We calculated the effective hole mass and band gap for 19 crystals of two elements, using PBE in FLEUR, and collected the results in the table that follows. The geometries used here come from an earlier relaxation with PBEsol. We didn't calculate the mean atomic mass. You can read it off the chemical formula.

| crystal | structure | hole mass (mₑ) | mean atomic mass (u) | band gap (eV) |
|---|---|---|---|---|
| SrF2 | fluorite | 2.16 | 41.9 | 7.0 |
| MgO | R-3m | 1.52 | 20.2 | 4.1 |
| PbCl2 | fluorite | 1.34 | 92.7 | 3.4 |
| BaCl2 | P-62m | 1.13 | 69.4 | 4.6 |
| BN | wurtzite | 0.69 | 12.4 | 5.2 |
| Li3P | P6/mmm | 0.67 | 12.9 | 1.0 |
| BaS | rock salt | 0.59 | 84.7 | 2.2 |
| Li3As | P6/mmm | 0.58 | 23.9 | 0.9 |
| TlCl | Cmcm | 0.47 | 119.9 | 2.3 |
| GaN | wurtzite | 0.42 | 41.9 | 1.9 |
| CaSe | rock salt | 0.39 | 59.5 | 2.0 |
| BaTe2 | I4/mcm | 0.37 | 130.8 | 0.3 |
| ZnO | zinc blende | 0.37 | 40.7 | 0.7 |
| BP | zinc blende | 0.28 | 20.9 | 1.2 |
| Li3Sb | Fm-3m | 0.28 | 35.6 | 0.7 |
| AlAs | zinc blende | 0.24 | 51.0 | 1.5 |
| CdSe | zinc blende | 0.16 | 95.7 | 0.6 |
| GeTe | R3m | 0.13 | 100.1 | 0.4 |
| SiGe | R-3m | 0.10 | 50.4 | 0.4 |

Of all the crystals here, the effective hole mass is largest for SrF2 (2.16 mₑ) and smallest for SiGe (0.10 mₑ). Looking across the table, a larger effective hole mass tends to come with a larger band gap.

An exception is Li3P: its effective hole mass is larger than that of CaSe (0.67 mₑ against 0.39 mₑ), yet its band gap is smaller (1.0 eV against 2.0 eV). Likewise, if you compare BaTe2 with AlAs, you find that the effective hole mass of BaTe2 is larger, at 0.37 mₑ versus 0.24 mₑ, but the band gap of BaTe2 (0.3 eV) is smaller than that of AlAs (1.5 eV).